Crystals of space group R-3m that contain indium: band gaps

I ran SCAN calculations in VASP for 10 crystals of space group R-3m that contain indium. The table gives their band gaps. The structures were not relaxed with the method used here. That step was done with PBEsol. The mean atomic mass was not calculated. It is read off from the formula of each crystal.

| crystal | band gap (eV) | mean atomic mass (u) |
|---|---|---|
| NaInO2 | 2.565 | 42 |
| InCuO2 | 0.641 | 53 |
| In2SbP | 0.000 | 96 |
| AgInTe2 | 0.000 | 119 |
| Eu2Al3In | 0.000 | 83 |
| GaIn3N4 | 0.665 | 59 |
| AlIn | 0.000 | 71 |
| Sc6InN7 | 0.624 | 34 |
| YInN2 | 2.124 | 58 |
| ScInN2 | 1.436 | 47 |

Mean atomic mass and band gap mostly move in opposite directions. Where the mean atomic mass is higher, the band gap is usually smaller. Against this, YInN2 has a higher mean atomic mass than Sc6InN7 (58 u against 34 u). Its band gap, 2.124 eV, is larger than that of Sc6InN7, 0.624 eV. With 59 u and 58 u, GaIn3N4 and YInN2 are close in mean atomic mass. In band gap they are not, at 0.665 eV against 2.124 eV.